Calculations with MACE-MPA-0+D3(BJ) in MACE supplied the outward shift of the neighbours, maximum shift of a host atom and defect formation energy shown here for 15 point defects in crystals that contain phosphorus.

| crystal | crystal structure | defect | mean outward shift of neighbours (Å) | max. shift of a host atom (Å) | defect formation energy (eV) |
|---|---|---|---|---|---|
| BPS4 | I222 | B vacancy, +2.4% biaxial strain in the (001) plane, cell of 35 atoms | 0.344 | 0.40 | 2.8 |
| Al2GaAs2P | P3m1 | Al-on-As antisite (next to 3 Al and 1 Ga), +1.5% biaxial strain in the (0001) plane, cell of 24 atoms | 0.083 | 0.10 | 2.3 |
| Al2Ga4AsP5 | Pmm2 | Ga-on-P antisite (site 5 of 5), cell of 48 atoms | 0.068 | 0.12 | 2.0 |
| GaIn4As2P3 | R3m | Ga-on-P antisite (site 2 of 3), cell of 30 atoms | 0.059 | 0.07 | 1.3 |
| GaIn3As3P | R3m | As-on-Ga antisite, cell of 32 atoms | 0.050 | 0.16 | 1.5 |
| In4AsPN2 | I-42m | P-on-As antisite, cell of 32 atoms | −0.074 | 0.08 | −0.1 |
| GaP | zinc blende | P-on-Ga antisite, cell of 32 atoms | −0.107 | 0.11 | 1.4 |
| Al5AsP4 | R3m | Al vacancy (site 3 of 5), cell of 69 atoms | −0.150 | 0.17 | 3.6 |
| Al3BAs2P2 | P3m1 | P vacancy (next to 4 Al), cell of 31 atoms | −0.280 | 0.29 | 3.3 |
| GaIn3P4 | Cm | In vacancy (site 2 of 3), cell of 31 atoms | −0.280 | 0.33 | 2.6 |
| Ga3As2P | P3m1 | As vacancy (site 2 of 2), cell of 23 atoms | −0.440 | 0.46 | 2.7 |
| Ga2AsP | P-4m2 | As vacancy, +1% biaxial strain in the (001) plane, cell of 31 atoms | −0.442 | 0.44 | 2.8 |
| In4As3P | P-43m | P vacancy, cell of 31 atoms | −0.496 | 0.50 | 1.6 |
| AlB3P2N2 | Cm | B vacancy (site 1 of 3), cell of 31 atoms | −0.614 | 0.78 | 1.4 |
| In5Sb2P3 | Cm | Sb vacancy (site 2 of 2), cell of 29 atoms | −0.625 | 0.81 | 1.2 |

At 0.81 Å, the maximum shift of a host atom of the Sb vacancy in In5Sb2P3 is the largest listed. The Ga-on-P antisite in GaIn4As2P3 sits at the other end with 0.07 Å. As a rule, though not always, the entries with a larger maximum shift of a host atom show a smaller outward shift of the neighbours.

For the B vacancy in BPS4 (maximum shift of a host atom 0.40 Å, outward shift of the neighbours 0.344 Å) and the P-on-Ga antisite in GaP (maximum shift of a host atom 0.11 Å, outward shift of the neighbours −0.107 Å), the tendency fails: the larger maximum shift of a host atom belongs to the B vacancy in BPS4, yet its outward shift of the neighbours is larger. Also against the trend: the Ga-on-P antisite in Al2Ga4AsP5 has a larger maximum shift of a host atom than the P-on-As antisite in In4AsPN2 (0.12 Å vs. 0.08 Å) but a larger outward shift of the neighbours (0.068 Å vs. −0.074 Å). Crystals that contain arsenic, 10 in all, reach a mean maximum shift of a host atom of 0.24 Å. The remaining ones come to 0.49 Å.

Neutral defects only, with energies for atoms exchanged with the pure elements.